# Values of volume per atom, density and formation energy calculated for crystals that contain zirconium

The volume per atom, density and formation energy reported here for 12 crystals that contain zirconium are calculated values. They were obtained with UPET, using PET-OMat-S+D3(BJ). Mean atomic masses were obtained from the chemical formulas rather than from the calculations.

```
crystal              volume per atom (Å³)  mean atomic mass (u)  density (g/cm³)  formation energy (eV/atom)
ZrCl4 (C2/c)                       27.442                    47              2.8                     −2.1119
ZrCl2 (R3m)                        21.022                    54              4.3                     −1.9634
Cs4ZrHfI7Br5 (P1)                  40.641                   116              4.7                     −1.7383
ZrHf3S8 (P-3m1)                    21.577                    74              5.7                     −1.6980
Zr3Se2S4 (C2/m)                    22.726                    62              4.5                     −1.5606
ZrHfSe2S2 (P-3m1)                  22.950                    82              5.9                     −1.5175
Zr3Si3N8 (R3)                      11.711                    34              4.8                     −1.2660
Zr3Si2GeN8 (C2)                    12.132                    37              5.0                     −1.1712
ZrSnS4 (P3m1)                      22.380                    56              4.2                     −1.1068
ZrSnS4 (P2/m)                      22.306                    56              4.2                     −1.0462
ZrSn2S6 (P-3m1)                    22.333                    58              4.3                     −0.9222
ZrHfSn3Se5S5 (P3m1)                23.813                    79              5.5                     −0.8860
```

The volume per atom is largest for Cs4ZrHfI7Br5 (40.641 Å³) and smallest for Zr3Si3N8 (11.711 Å³). The volumes per atom and mean atomic masses in the table are broadly correlated: crystals with a larger volume per atom mostly show a higher mean atomic mass. Counter to this tendency, the mean atomic mass of ZrCl4 (47 u) is lower than that of ZrHf3S8 (74 u), even though the volume per atom of ZrCl4 is larger (27.442 Å³ vs 21.577 Å³).

Calculations of this kind do not show whether all of these crystals can be made, and some of them exist only on paper.